### Calculated maximum atomic spin moment and density of states near the Fermi level of point defects in crystals that contain nickel

Using FLEUR MaX-R8.1, WC calculations were carried out for 11 point defects in crystals that contain nickel. The table holds their calculated maximum atomic spin moment and density of states near the Fermi level. The calculations used structures relaxed beforehand with PBEsol.

```
crystal,crystal structure,defect,max. spin moment of an atom (μB),DOS within 0.4 eV of the Fermi level (states/eV per atom)
FeNi3,Cu3Au type,"W-doped, cell of 32 atoms",2.817,0.9
MnAlNi2,Heusler,25% Cr,3.133,0.8
NbAlNi2,Heusler,"Mn-doped, cell of 32 atoms",3.358,0.7
Cr3NiSb4,P-3m1,25% As,2.535,0.7
Ni,fcc,"Au-doped, cell of 27 atoms",0.681,1.5
Fe5Co4Ni,Cmmm,20% Mn,3.084,0.8
Ti3Ni13,P-6m2,16.7% V,0.438,1.1
MnNi2Sn,Heusler,25% In,3.446,0.7
ScNi3,Cu3Au type,16.7% Co,1.110,1.0
Ni7Ag,Fm-3m,14.3% Co,1.735,1.4
MnCo4Ni3,P-4m2,25% Fe,2.692,1.2
```

Crystals with a higher density of states near the Fermi level mostly had a smaller maximum atomic spin moment. MnAlNi2 with 25% Cr (density of states near the Fermi level 0.8 states/eV per atom, maximum atomic spin moment 3.133 μB) and Cr3NiSb4 with 25% As (density of states near the Fermi level 0.7 states/eV per atom, maximum atomic spin moment 2.535 μB) did not fit: the crystal with the higher density of states near the Fermi level had the larger maximum atomic spin moment.